**Minimum direct gap and surface energy for a set of films with (110) faces**

For 10 films with (110) faces, the minimum direct gap and surface energy were calculated with PBEsol using VASP 6.6.1. The values are given below.

```
crystal         crystal structure    film  minimum direct gap (eV)  surface energy (J/m²)
TiO2(110)                    Pbcn   7.0 Å                    2.983                    0.9
In2Se3(110)                  Imm2  11.6 Å                    1.215                    0.4
SiO2(110)                  C222_1   4.4 Å                    5.485                    0.6
PdPtS2(110)                  Pmm2  15.1 Å                    0.163                    0.8
HfNF(110)            half-Heusler   5.4 Å                    2.889                    1.4
PbTe(110)               rock salt   9.2 Å                    0.914                    0.3
CuCl(110)             zinc blende  13.1 Å                    1.119                   −0.1
ScAl2InN4(110)               Imma  10.8 Å                    1.518                    1.1
SrF2(110)                fluorite  10.2 Å                    5.585                    0.6
Sc4AlN5(110)                 I4/m  14.7 Å                    0.583                    2.2
```

No consistent tendency linking minimum direct gap to surface energy can be made out from these data. Averaged over the 3 crystals that contain nitrogen, the surface energy comes to 1.6 J/m², while the other crystals give a mean of 0.5 J/m². The highest surface energy in the table is found for Sc4AlN5(110) (2.2 J/m²), and the lowest surface energy for CuCl(110) (−0.1 J/m²).